Listed below are 10 films that contain silicon, each with its mean nearest-neighbour distance and surface energy, all calculated with PET-OMat-S as implemented in UPET 0.3.1.

| crystal | crystal structure | film | mean nearest-neighbour distance (Å) | surface energy (J/m²) |
|---|---|---|---|---|
| CaSiGe(11-20) | R3m | 9.8 Å | 2.61 | 0.861 |
| NiMoSi(110) | half-Heusler | 3.9 Å | 2.34 | 1.648 |
| Ti2MoSi6(001) | C222 | 12.9 Å | 2.54 | 1.714 |
| TaNiSi(110) | half-Heusler | 9.9 Å | 2.39 | 1.731 |
| TiTaSiGe(010) | Cm | 7.1 Å | 2.52 | 1.629 |
| CoAuSi4(11-20) | R-3m | 5.9 Å | 2.31 | 1.014 |
| OsSi(001) | P2_13 | 9.5 Å | 2.38 | 2.587 |
| Co3Ni2Si10(001) | C2/m | 8.0 Å | 2.31 | 1.625 |
| NbSi2(0001) | P6_222 | 6.6 Å | 2.57 | 1.878 |
| NiSi2(111) | fluorite | 9.3 Å | 2.33 | 1.121 |

In these data, knowledge of the surface energy gives little indication of the mean nearest-neighbour distance. Of the crystals listed, OsSi(001) has the highest surface energy, at 2.587 J/m², and CaSiGe(11-20) the lowest surface energy, at 0.861 J/m².